**Calculated transverse speed of sound, bulk modulus, lattice parameter b and lattice parameter c for crystals of space group Pmn2_1 that contain oxygen**

The values of transverse speed of sound, bulk modulus, lattice parameter b and lattice parameter c shown here for 6 crystals of space group Pmn2_1 that contain oxygen come from PBE calculations carried out in the unnamed plane-wave code.

\begin{tabular}{lrrrr}
\hline
crystal & transverse speed of sound (km/s) & bulk modulus (GPa) & b (Å) & c (Å) \\
\hline
AlHO2 & 6.162 & 151 & 4.267 & 4.7722 \\
GaHO2 & 4.043 & 126 & 4.400 & 4.9956 \\
YHO2 & 3.585 & 99 & 4.882 & 5.4973 \\
InHO2 & 3.184 & 114 & 4.651 & 5.3730 \\
LuHO2 & 2.851 & 107 & 4.819 & 5.4198 \\
PbSO4 & 1.784 & 31 & 5.049 & 5.0540 \\
\hline
\end{tabular}

- Crystals with a higher transverse speed of sound mostly show a smaller lattice parameter b, with some exceptions.
- This does not hold for YHO2 and InHO2. The transverse speed of sound of YHO2 is higher (3.585 km/s against 3.184 km/s), but its lattice parameter b of 4.882 Å is larger than the 4.651 Å of InHO2.
- The series AlHO2 6.162 km/s, GaHO2 4.043 km/s, InHO2 3.184 km/s changes a single element down a group, and the transverse speed of sound falls with each step.